## Table of crystals of space group R3m with formation energy and c-axis lattice thermal conductivity at 300 K

I computed formation energy and c-axis lattice thermal conductivity at 300 K for 13 crystals of space group R3m with r2SCAN, using the unnamed plane-wave code. The results are in the table. The mean atomic mass is not a calculated result. It follows from the formula.

| crystal | formation energy (eV/atom) | mean atomic mass (u) | c-axis lattice thermal conductivity at 300 K (W/(m K)) |
|---|---|---|---|
| Al5As3P2 | -0.67 | 42.16 | 37.5 |
| GaN | -0.65 | 41.87 | 137.9 |
| Zn5Cd2Te7 | -0.54 | 103.21 | 3.9 |
| Al2In3As5 | -0.46 | 77.30 | 10.7 |
| Ga4In3As7 | -0.40 | 81.99 | 12.3 |
| Ga2In5P7 | -0.39 | 66.45 | 24.5 |
| Ga2In5As7 | -0.39 | 88.43 | 12.7 |
| In5As3P2 | -0.38 | 86.08 | 26.3 |
| Ga7Sb3As4 | -0.32 | 82.36 | 14.7 |
| Ga2In5Sb7 | -0.22 | 111.85 | 8.2 |
| Ga2In5N7 | -0.18 | 57.97 | 34.4 |
| B5SbAs3P | -0.02 | 43.16 | 86.4 |
| Ga3B2Sb5 | 0.15 | 83.96 | 14.4 |

The mean atomic mass and the c-axis lattice thermal conductivity at 300 K tend to move in opposite directions here. Compare In5As3P2 and Al2In3As5. The mean atomic mass of In5As3P2 is higher (86.08 u against 77.30 u), but its c-axis lattice thermal conductivity at 300 K, 26.3 W/(m K), is higher than that of Al2In3As5, 10.7 W/(m K). Al5As3P2 and GaN have nearly the same mean atomic mass, 42.16 u and 41.87 u, but clearly different c-axis lattice thermal conductivities at 300 K: 37.5 W/(m K) and 137.9 W/(m K).